Calculated minimum direct gap, density and effective electron mass of crystals of three elements

The values in the table were not taken from experiment but calculated with r2SCAN in VASP: they gave the minimum direct gap, density and effective electron mass of 7 crystals of three elements.

```
crystal   structure  minimum direct gap (eV)  density (g/cm³)  electron mass (mₑ)
AlIn2Sb3       Imm2                    0.624            5.191               0.041
CaZn5O6        P3m1                    1.240            5.031               0.239
HfGe3O8        Cmmm                    2.637            7.169               0.306
Lu3GaO6          R3                    4.447            9.107               0.378
MgHfO3         P4mm                    2.987            6.157               0.422
Hf3Si3N8       P31c                    2.978            6.545               1.710
Li3Cu5O4         C2                    1.638            4.475               2.222
```

The density was highest for Lu3GaO6 and lowest for Li3Cu5O4, with values of 9.107 g/cm³ and 4.475 g/cm³. As a rule, though not without exceptions, the crystals with the larger minimum direct gap were also those with the higher density. For MgHfO3 compared with HfGe3O8, the tendency was reversed. The minimum direct gap was 2.987 eV against 2.637 eV, while the density was 6.157 g/cm³ against 7.169 g/cm³, so MgHfO3 had the larger minimum direct gap and still the lower density.